The table lists the Fermi velocity and density of states near the Fermi level of 11 crystals that contain copper, calculated with WC in FLEUR. Before the calculations, each structure was relaxed using r2SCAN. The column for mean atomic mass comes from the formula, not from the calculations.

| crystal | mean atomic mass (u) | mean Fermi velocity (×10⁵ m/s) | DOS within 0.2 eV of the Fermi level (states/eV per atom) |
|---|---|---|---|
| NaCuO2 (P4/mmm) | 29.6 | 2.6 | 0.870 |
| CuPtMo2 (P4mm) | 112.6 | 2.8 | 0.749 |
| Cu2NF (P-4m2) | 40.0 | 3.5 | 0.325 |
| VCu3 (P4/mmm) | 60.4 | 3.6 | 0.742 |
| TiCuRuW (P4mm) | 99.1 | 3.7 | 0.470 |
| TiCu (P4/nmm) | 55.7 | 3.8 | 0.622 |
| CuMo (P4/nmm) | 79.7 | 4.1 | 0.619 |
| AlCuRuW (Pmmm) | 93.9 | 5.1 | 0.476 |
| Al2Cu (CdI2 type) | 39.2 | 9.5 | 0.267 |
| AlCu3 (Fm-3m) | 54.4 | 11.8 | 0.267 |
| Cu3Sn (Fm-3m) | 77.3 | 12.6 | 0.210 |

Cu3Sn has the highest Fermi velocity in the table, 12.6 ×10⁵ m/s, and NaCuO2 has the lowest Fermi velocity, 2.6 ×10⁵ m/s. There is a tendency for the density of states near the Fermi level to be lower when the Fermi velocity is higher.

TiCu and Cu2NF run counter to this tendency. The Fermi velocity of TiCu (3.8 ×10⁵ m/s) exceeds that of Cu2NF (3.5 ×10⁵ m/s), whereas the density of states near the Fermi level of TiCu (0.622 states/eV per atom) is higher than that of Cu2NF (0.325 states/eV per atom). Also compare CuMo with TiCuRuW. Although the Fermi velocity of CuMo is higher (4.1 ×10⁵ m/s versus 3.7 ×10⁵ m/s), its density of states near the Fermi level is higher (0.619 states/eV per atom versus 0.470 states/eV per atom). Averaged over the 3 crystals that contain aluminium, the Fermi velocity is 8.8 ×10⁵ m/s. For the rest it is 4.6 ×10⁵ m/s.